# Calculated density of states near the Fermi level, density and volume per atom for crystals of space group P-6m2

Here are 11 crystals of space group P-6m2. The columns show density of states near the Fermi level, density and volume per atom. These are calculated values. The method is PBE+D3(BJ), and the program is VASP 6.6.1. The atomic mass column needs no calculation. The formula fixes it.

| crystal | DOS within 0.2 eV of the Fermi level (states/eV per atom) | density (g/cm³) | mean atomic mass (u) | volume per atom (Å³) |
|---|---|---|---|---|
| GaTlTe2 | 0.104 | 6.6 | 132.3 | 33.063 |
| TaBi2SbF2 | 0.370 | 10.4 | 126.4 | 20.268 |
| TaSnSe2S2 | 0.414 | 6.7 | 87.0 | 21.605 |
| SnTeS | 0.426 | 6.1 | 92.8 | 25.260 |
| In2SbBr | 0.437 | 4.4 | 107.8 | 40.819 |
| Hg6SbP | 0.469 | 12.0 | 169.5 | 23.445 |
| LiGaSe2 | 0.479 | 4.1 | 58.7 | 23.975 |
| TaAsI | 0.521 | 9.3 | 127.6 | 22.777 |
| WPI | 0.550 | 9.7 | 113.9 | 19.540 |
| ScSbTe2Se2 | 0.639 | 6.0 | 96.6 | 26.695 |
| MoAsBr | 0.910 | 7.2 | 83.6 | 19.211 |

A larger volume per atom mostly goes with a lower density. The link is not strict. An exception is Hg6SbP compared with MoAsBr. Its volume per atom is larger: 23.445 Å³ versus 19.211 Å³. Its density is higher: 12.0 g/cm³ versus 7.2 g/cm³. Compare Hg6SbP with MoAsBr. The volume per atom is larger for Hg6SbP. Its density is higher all the same. This comes from heavier atoms: 169.5 u on average, versus 83.6 u. Density is mean atomic mass over volume per atom, so nothing else is needed to explain it. A further exception follows. For GaTlTe2, the volume per atom is 33.063 Å³. For LiGaSe2, it is 23.975 Å³. So GaTlTe2 has the larger volume per atom. But the density of GaTlTe2 is higher, at 6.6 g/cm³ against 4.1 g/cm³ for LiGaSe2. Heavier atoms explain why GaTlTe2 is denser than LiGaSe2. The mean atomic mass of GaTlTe2 is 132.3 u. That of LiGaSe2 is 58.7 u. This holds even though GaTlTe2 has the larger volume per atom. Density is mean atomic mass over volume per atom. In2SbBr has the largest volume per atom in the table, at 40.819 Å³. MoAsBr has the smallest, at 19.211 Å³.